# Computed Young's modulus, longitudinal speed of sound, density and bulk modulus for crystals that contain tungsten

Calculated Young's modulus, longitudinal speed of sound, density and bulk modulus (method CHGNet 0.3.0, code the chgnet package) are tabulated for 8 crystals that contain tungsten.

| crystal | structure | Young's modulus (GPa) | longitudinal speed of sound (km/s) | density (g/cm³) | bulk modulus (GPa) |
|---|---|---|---|---|---|
| WSi3Pb3O12 | R3 | 22 | 3.133 | 5.51 | 44 |
| WSn3O8 | P2 | 74 | 3.410 | 7.00 | 40 |
| ZnCdW2O8 | P2 | 72 | 4.394 | 7.49 | 110 |
| WP | WC type | 95 | 4.411 | 12.34 | 196 |
| MgZnW2O8 | P2 | 101 | 4.792 | 7.03 | 111 |
| WN | WC type | 202 | 5.254 | 15.79 | 340 |
| WGeO5 | Pmma | 222 | 6.790 | 7.01 | 211 |
| NbW2O8 | Cmmm | 258 | 7.151 | 7.26 | 241 |

A higher bulk modulus mostly goes with a higher density. WGeO5 and ZnCdW2O8 do not follow this: WGeO5 has the higher bulk modulus (211 GPa against 110 GPa), but its density is lower (7.01 g/cm³ against 7.49 g/cm³). Of all entries, the density is highest for WN, at 15.79 g/cm³, and lowest for WSi3Pb3O12, at 5.51 g/cm³.